The table lists formation energy and mean nearest-neighbour distance for 10 crystals that contain silver, all calculated at the PET-MAD-S 1.6 level with UPET 0.3.1.

```
crystal                formation energy (eV/atom)  mean nearest-neighbour distance (Å)
Ag5Bi3Sb4 (Pmm2)                           0.1806                                 3.00
ZrAg (CsCl type)                           0.0441                                 2.98
K2AgCl3 (P-3m1)                           -1.7043                                 2.97
ScCd3Ag4 (Im-3m)                          -0.0938                                 2.91
K4AgAuP2 (Cm)                             -0.5373                                 2.87
MgAgSb (half-Heusler)                     -0.2621                                 2.82
Ag2BrCl (Fd-3m)                           -0.5868                                 2.81
ZnAg2SnS4 (I-4)                           -0.5249                                 2.40
Ga2AgAuS4 (I-4)                           -0.5592                                 2.35
BaAg4N2 (I4_1/amd)                         0.2728                                 2.28
```

Plotted against each other, mean nearest-neighbour distance and formation energy show no clear pattern for these crystals. Between BaAg4N2 (2.28 Å) and Ag5Bi3Sb4 (3.00 Å) lies the whole spread of mean nearest-neighbour distance in this table. The mean nearest-neighbour distance hardly separates ZrAg (2.98 Å) from K2AgCl3 (2.97 Å), yet the formation energy does: 0.0441 eV/atom against -1.7043 eV/atom.